Below are the Young's modulus and maximum zone-centre phonon frequency without LO shift for 6 crystals of space group P3m1. All values come from SevenNet-l3i5 calculations that I ran in SevenNet.

```
crystal     Young's modulus (GPa)  max. phonon at Γ, no LO shift (cm⁻¹)
CoNiRuGe6                    25.8                                 256.0
AlGa4InSb6                   42.0                                 259.1
Al3CuAg                      46.3                                 266.3
AlInBiP                      48.8                                 373.5
ScGaInN3                    136.8                                 573.4
CoNiPt                      170.3                                 293.6
```

Sorting the table by Young's modulus puts most crystals in a similar order by maximum zone-centre phonon frequency without LO shift, so a higher Young's modulus usually means a higher maximum zone-centre phonon frequency without LO shift. One exception is CoNiPt: its Young's modulus is higher than that of AlInBiP (170.3 GPa against 48.8 GPa), yet its maximum zone-centre phonon frequency without LO shift is lower (293.6 cm⁻¹ against 373.5 cm⁻¹). Averaged over the 3 crystals that contain indium, the maximum zone-centre phonon frequency without LO shift is 402.0 cm⁻¹, against 272.0 cm⁻¹ for the rest. Of all entries, ScGaInN3 shows the highest maximum zone-centre phonon frequency without LO shift (573.4 cm⁻¹), while CoNiRuGe6 shows the lowest maximum zone-centre phonon frequency without LO shift (256.0 cm⁻¹). These calculations do not show whether all of these crystals can be made. Some of them exist only on paper.